# Table of density, lattice parameter c and mean nearest-neighbour distance: crystals of space group P422 that contain tellurium

For 7 crystals of space group P422 that contain tellurium, the following table gives the density, lattice parameter c and mean nearest-neighbour distance. All values were calculated with PBEsol, using GPAW 26.7.0.

| crystal | density (g/cm³) | c (Å) | mean nearest-neighbour distance (Å) |
|---|---|---|---|
| WSnTe8 | 6.792 | 7.8090 | 2.85 |
| ZrVTe8 | 6.821 | 6.8800 | 2.82 |
| ZrWTe8 | 7.510 | 6.8615 | 2.83 |
| ZrMoTe8 | 7.044 | 6.8586 | 2.83 |
| HfWTe8 | 8.030 | 6.8524 | 2.83 |
| TaNbTe8 | 7.570 | 6.7716 | 2.86 |
| TiWTe8 | 7.490 | 6.7200 | 2.81 |

There is a tendency for lattice parameter c and density to run in opposite directions: a larger lattice parameter c generally comes with a lower density. An exception is HfWTe8: its lattice parameter c is larger than that of TiWTe8 (6.8524 Å against 6.7200 Å), yet its density is higher (8.030 g/cm³ against 7.490 g/cm³).

Looking down the column for lattice parameter c, we find the largest value for WSnTe8 (7.8090 Å) and the smallest for TiWTe8 (6.7200 Å). The series TiWTe8 6.7200 Å, ZrWTe8 6.8615 Å, HfWTe8 6.8524 Å differs in a single element, taken from further down the same group each time, yet the lattice parameter c does not follow a steady trend along it.